Crystals of two elements and their formation energy, density of states near the Fermi level and maximum zone-centre phonon frequency without LO shift

For 9 crystals of two elements we calculated the formation energy, density of states near the Fermi level and maximum zone-centre phonon frequency without LO shift with GAM in VASP, and the table collects those values. The mean atomic mass isn't something we calculated. It follows directly from the formula.

| crystal | structure | formation energy (eV/atom) | mean atomic mass (u) | DOS within 0.2 eV of the Fermi level (states/eV per atom) | max. phonon at Γ, no LO shift (cm⁻¹) |
|---|---|---|---|---|---|
| RuSe2 | rutile | 0.158 | 86.34 | 0.6 | 236 |
| RuS2 | rutile | 0.065 | 55.06 | 0.4 | 416 |
| TaPt | CsCl type | -0.160 | 188.01 | 1.4 | 103 |
| NbPt | CsCl type | -0.165 | 143.99 | 1.6 | 117 |
| PtSi2 | fluorite | -0.375 | 83.75 | 0.3 | 316 |
| NiSi2 | fluorite | -0.507 | 38.29 | 0.3 | 383 |
| NbPt2 | I4/mmm | -0.517 | 161.02 | 0.6 | 189 |
| TaPt2 | I4/mmm | -0.573 | 190.37 | 0.5 | 175 |
| RuO2 | rutile | -0.692 | 44.36 | 0.6 | 640 |

Now compare maximum zone-centre phonon frequency without LO shift with mean atomic mass: crystals with a higher maximum zone-centre phonon frequency without LO shift mostly have a lower mean atomic mass. Against the trend, RuS2 has a higher maximum zone-centre phonon frequency without LO shift than NiSi2, 416 cm⁻¹ against 383 cm⁻¹, and a mean atomic mass that is higher, 55.06 u against 38.29 u. Among these crystals, RuO2 has the highest maximum zone-centre phonon frequency without LO shift, 640 cm⁻¹, while TaPt has the lowest, 103 cm⁻¹.